Maximum shift of a host atom and outward shift of the neighbours of point defects in crystals that contain carbon

The table below gives the maximum shift of a host atom and outward shift of the neighbours of 13 point defects in crystals that contain carbon, calculated with Tersoff in LAMMPS.

| crystal | crystal structure | defect | max. shift of a host atom (Å) | mean outward shift of neighbours (Å) |
|---|---|---|---|---|
| SiC | wurtzite | C-on-Si antisite, −0.75% biaxial strain in the (0001) plane, cell of 48 atoms | 0.182 | -0.18 |
| SiC7 | P-42m | C vacancy (site 2 of 3), −1% biaxial strain in the (001) plane, cell of 31 atoms | 0.270 | 0.27 |
| SiC2 | P3m1 | C vacancy (site 1 of 4), −1.2% biaxial strain in the (0001) plane, cell of 23 atoms | 0.298 | 0.29 |
| Si4C | C2/m | C-on-Si antisite (site 2 of 4), cell of 30 atoms | 0.365 | -0.33 |
| Si7C | Cm | Si-on-C antisite, −0.75% biaxial strain in the (001) plane, cell of 32 atoms | 0.378 | 0.34 |
| Si2C | Imm2 | Si vacancy (next to 2 C), cell of 29 atoms | 0.381 | 0.30 |
| Si9C | I-4m2 | C vacancy, cell of 49 atoms | 0.422 | 0.42 |
| Si3C2 | R-3m | C-on-Si antisite (next to 1 C), cell of 40 atoms | 0.442 | -0.44 |
| Si15C | Amm2 | Si vacancy (site 5 of 11), cell of 31 atoms | 0.530 | 0.38 |
| Si3C5 | P-43m | C vacancy (next to 4 C), cell of 31 atoms | 0.552 | 0.55 |
| Si5C | P-6m2 | Si vacancy (site 1 of 5), cell of 35 atoms | 0.563 | 0.40 |
| Si5C3 | Cm | C vacancy (site 3 of 3), cell of 31 atoms | 1.282 | -0.19 |
| Si3C | P3m1 | C vacancy, cell of 35 atoms | 1.827 | -0.25 |

There is no evident trend linking the outward shift of the neighbours to the maximum shift of a host atom across these entries. Of the crystals listed, the C vacancy in Si3C has the largest maximum shift of a host atom, at 1.827 Å, and the C-on-Si antisite in SiC the smallest maximum shift of a host atom, at 0.182 Å.